Crystals that contain oxygen compared by density, Poisson's ratio, Young's modulus and elastic constant C44

The table lists the density, Poisson's ratio, Young's modulus and elastic constant C44 of 16 crystals that contain oxygen, all calculated with MACE-MPA-0+D3(BJ) in MACE.

| crystal | density (g/cm³) | Poisson's ratio | Young's modulus (GPa) | C44 (GPa) |
|---|---|---|---|---|
| SrTiO3 (cubic perovskite) | 5.068 | 0.24 | 281.0 | 113 |
| BaSr2Ti4PbO12 (P4/mmm) | 6.095 | 0.26 | 263.5 | 107 |
| ScAlO3 (R3c) | 4.068 | 0.26 | 264.9 | 106 |
| LuScO3 (R32) | 7.096 | 0.29 | 211.0 | 86 |
| Zr4BiSb3O14 (R-3m) | 6.349 | 0.31 | 190.4 | 75 |
| Lu3GaO6 (R3) | 9.239 | 0.31 | 183.3 | 73 |
| MgZnSi2O6 (R3) | 4.478 | 0.28 | 255.3 | 67 |
| Ba2ZrPbO6 (Fm-3m) | 7.109 | 0.28 | 179.0 | 63 |
| MgTiO3 (cubic perovskite) | 3.571 | 0.31 | 193.4 | 53 |
| Ca3SiO (Pm-3m) | 2.615 | 0.22 | 110.8 | 48 |
| NaTaSO2 (P4/mmm) | 5.753 | 0.26 | 201.9 | 47 |
| ScZn3InO6 (R3m) | 5.358 | 0.35 | 121.4 | 42 |
| Mg2Zn5O7 (R3m) | 4.782 | 0.36 | 114.2 | 36 |
| Ba3Lu2O6 (I4/mmm) | 7.186 | 0.34 | 90.8 | 34 |
| In2CdSnO6 (P-3m1) | 6.857 | 0.40 | 88.1 | 30 |
| CdO (zinc blende) | 6.393 | 0.43 | 40.4 | 27 |

- At the top of the Young's modulus range stands SrTiO3 with 281.0 GPa. At the bottom stands CdO with 40.4 GPa.
- In most pairs of crystals, the one with the higher elastic constant C44 also has the higher Young's modulus.
- Lu3GaO6 and NaTaSO2 go against this tendency. Lu3GaO6 has the higher elastic constant C44 (73 GPa against 47 GPa), yet its Young's modulus, 183.3 GPa, is lower than that of NaTaSO2, 201.9 GPa.
- Zr4BiSb3O14 and MgZnSi2O6 do not follow the tendency either. Zr4BiSb3O14 reaches the higher elastic constant C44 of the two (75 GPa against 67 GPa), yet its Young's modulus (190.4 GPa) is lower than that of MgZnSi2O6 (255.3 GPa).
- The mean Young's modulus is 246.0 GPa for the 3 crystals that contain titanium and 157.8 GPa for the remaining ones.